Summary of effective hole mass and band gap for crystals of three elements

The following table gives the effective hole mass and band gap of 6 crystals of three elements, as calculated in VASP with PBEsol.

```
crystal,structure,hole mass (mₑ),band gap (eV)
GaC2N,P222_1,0.390,0.60
Y2Br3N,Ibam,0.600,2.73
RbScH4,I-4m2,0.763,0.50
Si2GeC,I-42d,0.840,0.39
Al5B3N8,Cm,0.885,4.13
MgSn3O4,Pm,0.908,0.91
```

At the upper end of the band gap values is Al5B3N8, with 4.13 eV. At the lower end is Si2GeC, with 0.39 eV. No consistent pattern links the band gap to the effective hole mass here.